## Calculated band gap, bulk modulus, Poisson's ratio and formation energy for crystals of space group C2/m that contain oxygen

Each row of the table is one of 10 crystals of space group C2/m that contain oxygen. The columns hold band gap, bulk modulus, Poisson's ratio and formation energy. These were obtained from calculations with PBE in the unnamed code.

<table>
<tr><th>crystal</th><th>band gap (eV)</th><th>bulk modulus (GPa)</th><th>Poisson's ratio</th><th>formation energy (eV/atom)</th></tr>
<tr><td>In2Ag3BiO6</td><td>1.8</td><td>100</td><td>0.3752</td><td>-0.94</td></tr>
<tr><td>Cd2Bi2O7</td><td>0.0</td><td>59</td><td>0.3665</td><td>-0.80</td></tr>
<tr><td>Cd2Sb2O7</td><td>0.9</td><td>76</td><td>0.3652</td><td>-1.18</td></tr>
<tr><td>V2Cd2O7</td><td>2.5</td><td>82</td><td>0.3553</td><td>-1.97</td></tr>
<tr><td>Cd2As2O7</td><td>1.7</td><td>90</td><td>0.3478</td><td>-1.22</td></tr>
<tr><td>Na5Li2AgO4</td><td>1.1</td><td>41</td><td>0.3464</td><td>-1.09</td></tr>
<tr><td>V2Mn2O7</td><td>0.2</td><td>100</td><td>0.3452</td><td>-2.09</td></tr>
<tr><td>ZnGeO3</td><td>1.3</td><td>140</td><td>0.3374</td><td>-1.49</td></tr>
<tr><td>Cd2P2O7</td><td>2.9</td><td>103</td><td>0.3360</td><td>-1.89</td></tr>
<tr><td>Y2O3</td><td>4.0</td><td>142</td><td>0.3073</td><td>-3.53</td></tr>
</table>

For In2Ag3BiO6, the Poisson's ratio is 0.3752. No other crystal in the table reaches this value. At the other end, Y2O3 has the lowest Poisson's ratio, 0.3073. The Poisson's ratio and the formation energy mostly rise together. Where the Poisson's ratio is higher, the formation energy is usually higher too. V2Cd2O7 and Na5Li2AgO4 are an example of an exception. Although the Poisson's ratio of V2Cd2O7 is higher, at 0.3553 against 0.3464, its formation energy is lower, at -1.97 eV/atom against -1.09 eV/atom. The comparison of V2Mn2O7 with Cd2P2O7 gives another exception. V2Mn2O7 reaches the higher Poisson's ratio of the two, with 0.3452 for V2Mn2O7 and 0.3360 for Cd2P2O7. For formation energy, the value of V2Mn2O7 is lower, with -2.09 eV/atom for V2Mn2O7 and -1.89 eV/atom for Cd2P2O7. Going down the group in the series Cd2P2O7 0.3360, Cd2As2O7 0.3478, Cd2Sb2O7 0.3652, Cd2Bi2O7 0.3665, the Poisson's ratio increases at every step. PBE usually gives band gaps that are smaller than measured ones.